The table below lists the calculated net spin moments per atom of 9 crystals that contain dysprosium, obtained with r2SCAN in VASP. All geometries come from an earlier relaxation with PBEsol. Unlike the other columns, the mean atomic mass comes from the chemical formula, not from the calculations.

| crystal | structure | mean atomic mass (u) | net moment per atom (μB) |
|---|---|---|---|
| Dy2NiIr | Heusler | 143.98 | 2.44 |
| DyMn2Si2 | I4/mmm | 65.71 | 1.81 |
| DyPtBi | half-Heusler | 188.85 | 1.64 |
| DyNiSb | P4_2/mmc | 114.32 | 1.63 |
| DyZrHf2 | Pmm2 | 152.68 | 1.27 |
| DyZnPO | R-3m | 68.71 | 1.23 |
| DyAlO3 | R-3c | 47.50 | 1.00 |
| DyNbO4 | I4_1/amd | 53.23 | 0.83 |
| Rb2DyCuCl6 | Fm-3m | 60.97 | 0.50 |

As a rule, though not without exceptions, a larger net spin moment per atom goes together with a higher mean atomic mass in this table. Compare DyMn2Si2 with DyZrHf2. With 1.81 μB against 1.27 μB, DyMn2Si2 has the larger net spin moment per atom, and still its mean atomic mass is lower: 65.71 u against 152.68 u.